# Computed mean nearest-neighbour distances for a set of crystals of space group Cm

Calculations with PET-OMat-S in UPET 0.3.1 give the mean nearest-neighbour distances of the 16 crystals of space group Cm listed below. The mean atomic mass in the table follows from the formula alone and needs no calculation.

```
crystal     mean nearest-neighbour distance (Å)  mean atomic mass (u)
TaVMoO8                                   1.804                  41.4
Si5SnPbC5                                 2.001                  43.9
HfSn3O8                                   2.009                  55.2
Zn3CdHg2O6                                2.071                  67.1
Ti4Nb4C5                                  2.141                  47.9
Ge13C3                                    2.223                  61.3
Ga3InAsP3                                 2.416                  61.5
Si2Ge5Sn                                  2.442                  67.3
GaIn3AsP3                                 2.498                  72.8
TaNb2P3                                   2.542                  76.6
Ta2MoSi5Ge                                2.657                  74.5
AlGa2Sb3                                  2.691                  88.6
TiTa2W2                                   2.754                 155.5
GeBi3                                     2.917                 174.9
YNb                                       2.920                  90.9
Tl5BiSb4                                  2.945                 171.8
```

The mean atomic mass and the mean nearest-neighbour distance tend to rise together: a higher mean atomic mass usually comes with a larger mean nearest-neighbour distance. The tendency does not hold for Zn3CdHg2O6 and Ge13C3. The mean atomic mass of Zn3CdHg2O6 is higher (67.1 u against 61.3 u), but its mean nearest-neighbour distance is smaller (2.071 Å against 2.223 Å). The largest mean nearest-neighbour distance belongs to Tl5BiSb4 (2.945 Å), the smallest mean nearest-neighbour distance to TaVMoO8 (1.804 Å).